## Crystals that contain silicon: calculated volume per atom and density

The table below lists the volume per atom and density of 9 crystals that contain silicon, calculated with PET-OMAD-S in UPET 0.3.1. Unlike the other columns, the mean atomic mass comes from the formula alone, not from the calculations.

```
crystal    structure  volume per atom (Å³)  density (g/cm³)  mean atomic mass (u)
Co4NiSi10       R-3m                  12.6            5.070                 38.35
ZrCuSi2       P4/nmm                  15.1            5.805                 52.73
ZrSi4C5         P3m1                  11.5            3.823                 26.36
SiPb2N4           Pm                  14.4            8.240                 71.22
Si4GeC5           Cm                  10.6            3.825                 24.50
SiPb           I-4m2                  23.6            8.290                117.64
Si3GeC2         C222                  13.3            3.765                 30.15
Si2GeC2          R3m                  12.4            4.081                 30.56
SiGeSn2          R3m                  27.6            5.085                 84.53
```

The highest density in the table, 8.290 g/cm³, is found for SiPb. At the other end, Si3GeC2 has the lowest density, 3.765 g/cm³. Sorting the table by density shows the mean atomic mass mostly increasing along with it. The rule does not hold for every pair. Although Si4GeC5 has the higher density (3.825 g/cm³, compared with 3.765 g/cm³ for Si3GeC2), its mean atomic mass of 24.50 u is lower than the 30.15 u of Si3GeC2. It helps to recall that density is mean atomic mass divided by volume per atom. In units of u and Å³ this ratio is multiplied by 1.6605 to obtain g/cm³. Compare Co4NiSi10 (density 5.070 g/cm³, mean atomic mass 38.35 u) with SiGeSn2 (density 5.085 g/cm³, mean atomic mass 84.53 u). The density nearly agrees, while the mean atomic mass does not.